The following data cover 11 crystals of the CsCl type. Their densities were calculated with PBEsol, using the unnamed plane-wave code. The column of mean atomic mass follows directly from each formula rather than from the calculations.

```
crystal	mean atomic mass (u)	density (g/cm³)
TlAs	140	9.9
PbTe	167	9.3
GdMn	106	8.6
MoS	64	8.1
CoO	37	7.3
GaSb	96	7.2
BaTe	132	6.1
LaP	85	6.1
ScCo	52	6.0
CsCl	84	4.2
NaF	21	3.1
```

There is a general tendency for a higher mean atomic mass to be accompanied by a higher density. The tendency does not hold for BaTe and MoS. Here the crystal with the higher mean atomic mass, BaTe (132 u against 64 u), has the lower density (6.1 g/cm³ against 8.1 g/cm³).

BaTe is less dense than MoS even though its atoms weigh more on average. Each atom occupies more space (36.0 Å³ compared with 13.1 Å³), and as density is the mean atomic mass over the volume per atom, this is what decides it. CsCl and CoO likewise break the trend. The mean atomic mass of CsCl is higher, at 84 u compared with 37 u, whereas its density is lower: 4.2 g/cm³ against 7.3 g/cm³ for CoO. The atoms of CsCl are heavier than those of CoO, yet CsCl is less dense. The explanation is the volume per atom, 33.6 Å³ for CsCl against 8.5 Å³ for CoO, since density is the mean atomic mass divided by that volume. The highest density in the table belongs to TlAs, at 9.9 g/cm³, and the lowest to NaF, at 3.1 g/cm³.